Calculated maximum atomic spin moment and maximum gap near the Fermi level for point defects in crystals that contain magnesium

The workflow computed maximum atomic spin moment and maximum gap near the Fermi level for 6 point defects in crystals that contain magnesium. It used r2SCAN+D3(BJ) as the method and VASP 6.6.1 as the program. The results are collected in the following table.

| crystal | crystal structure | defect | max. spin moment of an atom (μB) | max. gap near the Fermi level (eV) |
|---|---|---|---|---|
| MgSnO2 | Cm | N-doped, cell of 32 atoms | 0.2 | 1.2 |
| Mg3ICl5 | P31m | Cu interstitial, cell of 28 atoms | 0.3 | 1.5 |
| Mg3H4O5 | P-3m1 | Bi-doped, cell of 48 atoms | 0.3 | 1.8 |
| Mg2H2O3 | P-3m1 | N-doped, cell of 28 atoms | 0.6 | 2.4 |
| MgI2 | CdI2 type | Se-doped, cell of 27 atoms | 0.5 | 3.3 |
| MgZnCl4 | P-4m2 | Li-doped, cell of 24 atoms | 0.1 | 4.8 |

For Li-doped MgZnCl4, the maximum gap near the Fermi level is 4.8 eV. No other crystal in the table reaches this value. At the other end, N-doped MgSnO2 has the smallest maximum gap near the Fermi level, 1.2 eV. Knowing the maximum atomic spin moment of a crystal in this table says little about its maximum gap near the Fermi level.